Calculated values (MACE-MPA-0, MACE) of the elastic constant C11 and bulk modulus are tabulated for 9 crystals of space group P4/nmm.

```
crystal    C11 (GPa)  bulk modulus (GPa)
LaMgBiSb          83                  47
EuAgPdAs2         96                  69
ZrSiSe           247                  95
EuPdRuAs2        146                 106
TaPO5            311                 121
ZrSiS            287                 144
TiNiSi           205                 161
ZrSiO            333                 212
TaNbN            402                 305
```

Where the elastic constant C11 is higher, the bulk modulus is mostly higher too. An exception is TaPO5: its elastic constant C11 is higher than that of TiNiSi (311 GPa against 205 GPa), yet its bulk modulus is lower (121 GPa against 161 GPa). In the series ZrSiO 212 GPa, ZrSiS 144 GPa, ZrSiSe 95 GPa, one element is replaced by the next one down its group, and the bulk modulus falls at each step. Of all entries, the bulk modulus is highest for TaNbN, at 305 GPa, and lowest for LaMgBiSb, at 47 GPa.